The maximum atomic spin moment and mean nearest-neighbour distance in this table belong to 8 crystals of space group P-3m1 and result from calculations with PBE in SIESTA. Whether all of these crystals can be made is a question these calculations do not answer. Some exist only on paper.

| crystal | max. spin moment of an atom (μB) | mean nearest-neighbour distance (Å) |
|---|---|---|
| TaRu3N4 | 0.0 | 2.0953 |
| ZnCu2SiO4 | 0.0 | 1.8772 |
| Fe3Co2Pt | 2.9 | 2.4764 |
| Cs2HfTiBr6 | 1.5 | 2.9290 |
| Fe3Co2Ni | 2.8 | 2.4641 |
| MnTl2CoBr6 | 4.4 | 2.8084 |
| Mn3CdTe4 | 4.4 | 2.9301 |
| Fe3Co2Pd | 2.9 | 2.4641 |

Sort the table by mean nearest-neighbour distance, and the maximum atomic spin moment mostly increases along with it. Cs2HfTiBr6 and Fe3Co2Pd go against the tendency. The mean nearest-neighbour distance of Cs2HfTiBr6 is larger (2.9290 Å, compared with 2.4641 Å), and still its maximum atomic spin moment is smaller: 1.5 μB compared with 2.9 μB. The mean nearest-neighbour distance is largest for Mn3CdTe4, at 2.9301 Å, and smallest for ZnCu2SiO4, at 1.8772 Å. Cs2HfTiBr6 and Mn3CdTe4 have nearly the same mean nearest-neighbour distance (2.9290 Å and 2.9301 Å) but clearly different maximum atomic spin moments: 1.5 μB and 4.4 μB.